# Computed maximum atomic spin moment and gap between filled and empty levels across point defects in crystals that contain nitrogen

This table covers 9 point defects in crystals that contain nitrogen. It shows maximum atomic spin moment and gap between filled and empty levels. Each value is an optB88-vdW result from SIESTA. The geometry was not relaxed here. That step used r2SCAN beforehand.

```
crystal     crystal structure                                      defect  max. spin moment of an atom (μB)  gap between filled and empty levels (eV)
Hf3N4                   I-43d            N interstitial, cell of 29 atoms                              0.24                                       0.0
Al5GaN6                    R3                                     16.7% C                              0.44                                       0.0
Y2CN2O2              P6_3/mmc                   B-doped, cell of 42 atoms                              0.34                                       0.0
Si3N4                   Fd-3m                                     3.12% C                              0.43                                       0.0
Mg3MoN4                Pmn2_1                  Ag-doped, cell of 32 atoms                              0.22                                       0.1
Al2Ga3InN6                 Cm                                    16.7% Mn                              3.59                                       0.2
YAlGa4N6                   Cm  Ga vacancy (site 2 of 2), cell of 35 atoms                              0.61                                       0.5
MnCN2                    R-3m                   P-doped, cell of 32 atoms                              4.45                                       0.6
Si3Ge2SnN8                 Pm                  Cr-doped, cell of 28 atoms                              1.78                                       0.7
```

Crystals with a larger gap between filled and empty levels mostly have a larger maximum atomic spin moment as well. The trend is not strict. Not every crystal fits. Ag-doped Mg3MoN4 has a larger gap between filled and empty levels than Al5GaN6 with 16.7% C (0.1 eV against 0.0 eV), but a smaller maximum atomic spin moment (0.22 μB against 0.44 μB).